Calculated bulk modulus, Young's modulus, maximum zone-centre phonon frequency without LO shift and formation energy for crystals that contain carbon

For 7 crystals that contain carbon, the bulk modulus, Young's modulus, maximum zone-centre phonon frequency without LO shift and formation energy were calculated at the PBEsol level in the unnamed code. The results are tabulated below.

| crystal | bulk modulus (GPa) | Young's modulus (GPa) | max. phonon at Γ, no LO shift (cm⁻¹) | formation energy (eV/atom) |
|---|---|---|---|---|
| TiSiC (Cmmm) | 180 | 108 | 753.92 | -0.109 |
| Mg2Sc6C (Fm-3m) | 63 | 72 | 458.36 | -0.202 |
| ZrAlCN (R3m) | 225 | 267 | 676.80 | -0.840 |
| Mo3SiC2 (P6_3/mmc) | 267 | 321 | 627.14 | -0.095 |
| Nb6AlSiC4 (P-6m2) | 229 | 343 | 673.76 | -0.634 |
| Zr6AlSnC2 (Fm-3m) | 146 | 149 | 588.65 | -0.614 |
| Ti4CN3 (Pmmm) | 293 | 500 | 668.01 | -1.698 |

Of all entries, Ti4CN3 had the highest bulk modulus (293 GPa) and Mg2Sc6C the lowest (63 GPa). Crystals with a higher Young's modulus generally had a higher bulk modulus as well. Nb6AlSiC4 and Mo3SiC2 went against this trend. Nb6AlSiC4 had the higher Young's modulus of the two (343 GPa against 321 GPa), yet its bulk modulus was lower: 229 GPa against 267 GPa.